Computed density of states near the Fermi level, mean nearest-neighbour distance, Fermi velocity and density across elemental crystals

For 12 elemental crystals, the density of states near the Fermi level, mean nearest-neighbour distance, Fermi velocity and density were calculated with rev-vdW-DF2 using CP2K. The results are given below.

```
crystal,structure,DOS within 0.2 eV of the Fermi level (states/eV per atom),mean nearest-neighbour distance (Å),mean Fermi velocity (×10⁵ m/s),density (g/cm³)
Ir,I4/mmm,1.21,2.6594,6.43,21.6
Rh,I4/mmm,1.54,2.6721,5.15,11.9
Pt,I4/mmm,1.14,2.7319,6.46,20.7
Pd,fcc,2.27,2.7774,2.88,11.7
Pt,fcc,1.85,2.7969,4.16,20.9
Al,bcc,0.43,2.8047,16.40,2.6
Ag,R-3m,0.28,2.9012,13.44,10.2
Ag,fcc,0.27,2.9133,14.09,10.2
Pb,diamond,0.30,3.0345,7.79,8.0
Sb,Pm-3m,0.54,3.1446,15.35,6.5
Sb,hcp,0.72,3.3810,10.38,7.1
Y,fcc,1.51,3.5504,3.59,4.7
```

The mean nearest-neighbour distance ranges from 2.6594 Å for Ir to 3.5504 Å for Y. In most cases, a larger mean nearest-neighbour distance goes with a lower density.

The tendency does not hold for Pb and Al. Although Pb has the larger mean nearest-neighbour distance, 3.0345 Å compared with 2.8047 Å, its density of 8.0 g/cm³ is higher than the 2.6 g/cm³ of Al. Ir and Rh match closely in mean nearest-neighbour distance (2.6594 Å, 2.6721 Å) but not in density (21.6 g/cm³, 11.9 g/cm³).